### Computed minimum direct gap and effective electron mass across crystals of three elements

Calculated values of minimum direct gap and effective electron mass are given for 11 crystals of three elements. The calculations used GLLB-SC in GPAW 26.7.0. The crystal structures had been relaxed beforehand with PBEsol. Mean atomic masses are given for reference and follow from the formulae.

| crystal | structure | minimum direct gap (eV) | electron mass (mₑ) | mean atomic mass (u) |
|---|---|---|---|---|
| Mg3SbH3 | Pm-3m | 3.9 | 0.31 | 28.2 |
| SrCO3 | Pnma | 7.9 | 1.43 | 29.5 |
| ScGaO3 | C2/m | 6.3 | 0.47 | 32.5 |
| SnSiO4 | I-4 | 6.6 | 0.68 | 35.1 |
| SrSnO3 | cubic perovskite | 4.3 | 0.26 | 50.9 |
| Be2HgS3 | P3m1 | 2.2 | 0.30 | 52.5 |
| GaAl3As4 | P-43m | 2.1 | 0.16 | 56.3 |
| Al2GaAs3 | P3m1 | 1.9 | 0.10 | 58.1 |
| NaAlTe2 | I4/mcm | 2.7 | 0.32 | 76.3 |
| SrIF | P6_3/mmc | 6.4 | 0.47 | 77.8 |
| Ge3SnSe8 | P-4 | 2.5 | 0.52 | 80.7 |

SrCO3 has the largest minimum direct gap (7.9 eV), while Al2GaAs3 has the smallest minimum direct gap (1.9 eV). On the whole, the minimum direct gap rises with the effective electron mass. Compare Ge3SnSe8 with SrSnO3: the effective electron mass is 0.52 mₑ against 0.26 mₑ, so larger for Ge3SnSe8, while the minimum direct gap of Ge3SnSe8 is smaller, 2.5 eV against 4.3 eV. Splitting the table, the 4 crystals that contain oxygen give a mean minimum direct gap of 6.3 eV, and the rest give 3.1 eV.